**Table of outward shift of the neighbours and maximum shift of a host atom for point defects in crystals that contain gallium**

This table holds 12 point defects in crystals that contain gallium. For each one it gives the outward shift of the neighbours and maximum shift of a host atom, as calculated with r2SCAN in VASP 6.6.1.

| crystal | crystal structure | defect | mean outward shift of neighbours (Å) | max. shift of a host atom (Å) |
|---|---|---|---|---|
| GaSb | zinc blende | Sb vacancy, cell of 31 atoms | -0.665 | 0.66 |
| GaIn4Sb3As2 | Cm | In vacancy (site 4 of 4), cell of 29 atoms | -0.445 | 0.59 |
| AlGa2Sb3 | Imm2 | Sb vacancy (next to 1 Al and 3 Ga), cell of 29 atoms | -0.289 | 0.79 |
| Ga6Sb3As2P | Cm | Ga vacancy (site 2 of 6), cell of 23 atoms | -0.250 | 0.36 |
| AlGa2As3 | Cmc2_1 | As vacancy (next to 2 Al and 2 Ga), cell of 35 atoms | -0.230 | 0.37 |
| AlGaInAs3 | P3m1 | As vacancy (next to 3 Al and 1 In), cell of 23 atoms | -0.163 | 0.88 |
| MgGa3 | P6_3/mmc | Mg vacancy, cell of 23 atoms | -0.112 | 0.14 |
| Al3Ga3SbAs5 | Cm | As vacancy (site 2 of 5), cell of 23 atoms | -0.074 | 0.56 |
| Sc3GaN4 | P4/mmm | Ga-on-Sc antisite (site 2 of 2), cell of 32 atoms | -0.017 | 0.03 |
| GaAs | R-3m | Ga-on-As antisite, cell of 28 atoms | -0.010 | 0.02 |
| Al2Ga3InP3N3 | P31m | Ga-on-Al antisite, cell of 36 atoms | 0.059 | 0.06 |
| GaIn2AsP2 | P3m1 | In-on-As antisite, cell of 24 atoms | 0.118 | 0.20 |

- In most cases, a crystal with a larger maximum shift of a host atom has a smaller outward shift of the neighbours. This is a tendency, not a law.
- The In vacancy in GaIn4Sb3As2 and the As vacancy in AlGaInAs3 are a counterexample. With 0.88 Å against 0.59 Å, the As vacancy in AlGaInAs3 has the larger maximum shift of a host atom. But its outward shift of the neighbours is larger: -0.163 Å, against -0.445 Å for the In vacancy in GaIn4Sb3As2.
- Of all crystals here, the As vacancy in AlGaInAs3 has the largest maximum shift of a host atom. Its value is 0.88 Å. The smallest maximum shift of a host atom belongs to the Ga-on-As antisite in GaAs, with 0.02 Å.